## Data set on crystals of space group P3m1 that contain carbon, with elastic constant C33 and volume per atom

For 19 crystals of space group P3m1 that contain carbon, elastic constant C33 and volume per atom were calculated with r2SCAN in the unnamed plane-wave code and are given in the table.

```
crystal	C33 (GPa)	volume per atom (Å³)
Ta2WCN2	882.42	10.69
NbMoCN	772.60	10.65
Hf2WCN2	764.69	11.41
TaWC	554.07	13.09
Ti2NbCN2	516.74	10.11
Hf2TaC2N	507.97	11.78
TiWC	498.93	12.49
MoSiC2	486.54	11.54
Hf2NbCN2	469.25	11.59
Zr2NbCN2	459.11	11.86
VSiC2	396.37	10.90
Ta2NbSiC4	346.99	13.13
TiTa3Al2C2	336.06	14.13
HfTa3Al2C2	330.79	14.74
Ti3Al2WC2	315.04	13.55
HfTa2SiC4	268.47	13.51
Zr3HfAl2C2	248.73	17.18
TiNb2SiC4	227.08	12.93
TiNb2GeC4	214.64	13.38
```

- The highest elastic constant C33 was found for Ta2WCN2, at 882.42 GPa. The lowest elastic constant C33 was that of TiNb2GeC4, at 214.64 GPa.
- A tendency showed between elastic constant C33 and volume per atom: as one rose, the other mostly fell.
- TaWC and VSiC2 did not fit the tendency. TaWC had the higher elastic constant C33, 554.07 GPa against 396.37 GPa, and still the larger volume per atom, 13.09 Å³ against 10.90 Å³.
- Crystals that contain nitrogen, 7 in all, averaged 624.68 GPa in elastic constant C33, against 351.98 GPa for the remaining ones.